Crystals of space group R3m: elastic constant C11, elastic constant C33 and volume per atom

We look at the elastic constant C11, elastic constant C33 and volume per atom of 17 crystals of space group R3m. The numbers are calculated, not measured. The method is PET-OMat-S, and the program is UPET 0.3.1.

| crystal | C11 (GPa) | C33 (GPa) | volume per atom (Å³) |
|---|---|---|---|
| Ti6VC2N5 | 477 | 461.8 | 9.7 |
| HfTi3CN3 | 464 | 448.9 | 10.3 |
| ZrCrCN | 426 | 367.9 | 10.8 |
| Hf2Ti3C2N3 | 476 | 456.9 | 10.8 |
| Mn3CoN | 240 | 296.8 | 10.8 |
| VSiC2 | 352 | 380.1 | 11.1 |
| Co3Ni3Pt | 376 | 366.7 | 11.8 |
| Y2Sc4AlN7 | 352 | 390.5 | 12.0 |
| Sc4GaN5 | 223 | 242.6 | 14.1 |
| Cu4Ag3Pt | 203 | 192.1 | 14.6 |
| CoCuAg2 | 188 | 179.6 | 14.7 |
| Li2MgSiGe2 | 73 | 94.0 | 19.2 |
| Al3GaInP5 | 140 | 155.6 | 21.9 |
| Al2Ga3As2P3 | 137 | 148.6 | 22.0 |
| Si7Ge2Pb | 129 | 139.0 | 22.8 |
| In3Au2Pd | 69 | 69.3 | 23.2 |
| Hg5TeSeS3 | 59 | 74.5 | 29.6 |

Crystals with a higher elastic constant C11 mostly have a smaller volume per atom. This is a tendency, not a strict rule. One exception is Co3Ni3Pt against Mn3CoN. Co3Ni3Pt has the higher elastic constant C11 (376 GPa against 240 GPa). Yet its volume per atom is larger: 11.8 Å³ against 10.8 Å³. The largest volume per atom in the table is that of Hg5TeSeS3. The smallest is that of Ti6VC2N5.

Keep one limit in mind. Such calculations cannot show that every crystal here can be made. Some have only been described on paper.